Below are band gaps of 8 crystals of three elements. None of the values is measured. They were computed in VASP 6.6.1 with SCAN. These calculations start from structures relaxed with PBE. The mean atomic mass column needs no calculation. The formula alone fixes it.

| crystal | structure | band gap (eV) | mean atomic mass (u) |
|---|---|---|---|
| Sn2PbP2 | P-4m2 | 0.00 | 101.3 |
| HfGaAu | P-6m2 | 0.00 | 148.4 |
| MnNi6O8 | Fm-3m | 1.15 | 35.7 |
| HfVS4 | Pc | 0.00 | 59.6 |
| CdAuSb | half-Heusler | 0.00 | 143.7 |
| Hf3TiO8 | Pmm2 | 2.94 | 59.3 |
| ScTaO4 | P2_1 | 3.54 | 48.3 |
| LiAgCl2 | Pmn2_1 | 2.72 | 46.4 |

The band gap and the mean atomic mass tend to move in opposite directions. Crystals with a larger band gap mostly have a lower mean atomic mass. Hf3TiO8 goes against this trend. Its band gap is larger than that of MnNi6O8, 2.94 eV against 1.15 eV. Yet its mean atomic mass is higher, 59.3 u against 35.7 u. Mean band gap: 2.54 eV for the 3 crystals that contain oxygen, 0.54 eV for all others.